Calculated density and mean nearest-neighbour distance for crystals that contain carbon

Calculations with PBEsol in Quantum ESPRESSO gave the density and mean nearest-neighbour distance listed here. The table holds 9 crystals that contain carbon. Mean atomic mass comes from the formula alone. No calculation is needed.

| crystal | mean atomic mass (u) | density (g/cm³) | mean nearest-neighbour distance (Å) |
|---|---|---|---|
| Sc3GeC2 (P6_3/mmc) | 39 | 4.250 | 2.3694 |
| Ti3Nb3Al2C4 (P-3m1) | 44 | 5.676 | 2.2469 |
| Ta3NbC4 (Pmmm) | 85 | 12.952 | 2.2131 |
| Si5Sn2C (Cmm2) | 49 | 4.008 | 2.2017 |
| HfC (R3m) | 95 | 10.101 | 2.1600 |
| Zr2Ti5C3N4 (R3m) | 37 | 5.905 | 2.1535 |
| Ta2V2WC5 (R-3m) | 71 | 11.803 | 2.1394 |
| Na2PtC2 (P-3m1) | 53 | 4.873 | 1.9600 |
| MnCN2 (P-6m2) | 24 | 3.599 | 1.4767 |

- The mean nearest-neighbour distance ranges from 1.4767 Å for MnCN2 to 2.3694 Å for Sc3GeC2.
- Is density related to mean nearest-neighbour distance in this table? Not in any clear way.
- The mean nearest-neighbour distance of Ti3Nb3Al2C4 is 2.2469 Å. For Ta3NbC4, it is 2.2131 Å, nearly the same. But the density values are 5.676 g/cm³ and 12.952 g/cm³.